## Mean nearest-neighbour distance, electron affinity and minimum direct gap for a set of films that contain sodium

The following 15 films that contain sodium are listed with their mean nearest-neighbour distance, electron affinity and minimum direct gap, as calculated with PBE in the program VASP 6.6.1.

| crystal | crystal structure | film | mean nearest-neighbour distance (Å) | electron affinity (eV) | minimum direct gap (eV) |
|---|---|---|---|---|---|
| NaAgCl2(110) | – | 8 Å, Ag at the surface | 2.68 | 4.36 | 2.48 |
| Na2Ag2TeO(100) | Cmm2 | 16.3 Å | 2.21 | 2.65 | 1.59 |
| NaS(11-20) | P6_3/mmc | 9.0 Å | 2.47 | 2.67 | 1.42 |
| Na3PSe4(100) | P-42_1c | 11.1 Å | 2.51 | 3.91 | 1.50 |
| NaLiSi4N6(110) | – | 9 Å, Na at the surface | 1.79 | 1.19 | 3.39 |
| Na2HgO2(100) | I4/mmm | 3.5 Å | 2.07 | 1.50 | 1.61 |
| NaLiCl2O8(010) | Amm2 | 10.2 Å | 1.58 | 2.32 | 5.32 |
| NaCuO2(100) | C2/m | 11.5 Å | 1.98 | 5.15 | 0.78 |
| NaBr(001) | rock salt | 12.1 Å | 2.98 | 2.24 | 4.19 |
| Na3P(0001) | P6_3/mmc | 4.4 Å | 2.89 | 2.14 | 0.45 |
| NaCaLaI6(11-20) | P312 | 7.9 Å | 3.06 | 3.87 | 2.48 |
| NaLiSe(110) | – | 10 Å, Li at the surface | 2.74 | 2.98 | 2.38 |
| Cs3Na6B3Se2O7(100) | – | 9 Å, Se at the surface | 1.99 | 1.69 | 1.83 |
| CsNaCl2(11-20) | R-3m | 4.4 Å | 2.85 | 1.40 | 4.50 |
| NaLiCl2(110) | – | 8 Å, Li at the surface | 2.53 | 2.35 | 4.53 |

The mean nearest-neighbour distance ranges from 1.58 Å for NaLiCl2O8(010) to 3.06 Å for NaCaLaI6(11-20). In this table, the mean nearest-neighbour distance and the electron affinity show no clear relation to each other. A similar mean nearest-neighbour distance does not guarantee a similar electron affinity. NaCuO2(100) (1.98 Å) and Cs3Na6B3Se2O7(100) (1.99 Å) are close in mean nearest-neighbour distance, yet their electron affinity is 5.15 eV and 1.69 eV.